For 9 crystals of space group Amm2 that contain germanium, the density of states near the Fermi level and mean nearest-neighbour distance were calculated with PBEsol. The calculations were done in VASP 6.6.1. The table shows the results. The calculations did not produce the mean atomic mass. It was worked out from the formula.

| crystal | DOS within 0.2 eV of the Fermi level (states/eV per atom) | mean atomic mass (u) | mean nearest-neighbour distance (Å) |
|---|---|---|---|
| Mo2Si3Ge | 0.10 | 58 | 2.60 |
| Cr3Fe3Ge2 | 0.92 | 59 | 2.47 |
| La2MgSi3Ge3 | 0.33 | 67 | 2.59 |
| CoRu5Si2Ge | 0.88 | 77 | 2.33 |
| Ca2AgGe | 0.60 | 65 | 2.92 |
| Ca2AuGe | 0.63 | 87 | 2.91 |
| Ca2CuGe | 0.57 | 54 | 2.68 |
| PdRu5SiGe2 | 0.84 | 87 | 2.41 |
| Ta3CoPd2Ge3 | 0.73 | 115 | 2.48 |

Most crystals with a higher density of states near the Fermi level show a smaller mean nearest-neighbour distance. This does not have to hold for every pair. The trend does not hold for Ca2AgGe and Mo2Si3Ge. Ca2AgGe has a density of states near the Fermi level of 0.60 states/eV per atom, while Mo2Si3Ge has 0.10 states/eV per atom. However, Ca2AgGe has a mean nearest-neighbour distance of 2.92 Å, which is larger than the 2.60 Å of Mo2Si3Ge. The series Ca2CuGe 2.68 Å, Ca2AgGe 2.92 Å, Ca2AuGe 2.91 Å follows one group of the periodic table downward. The mean nearest-neighbour distance goes up and down along this series.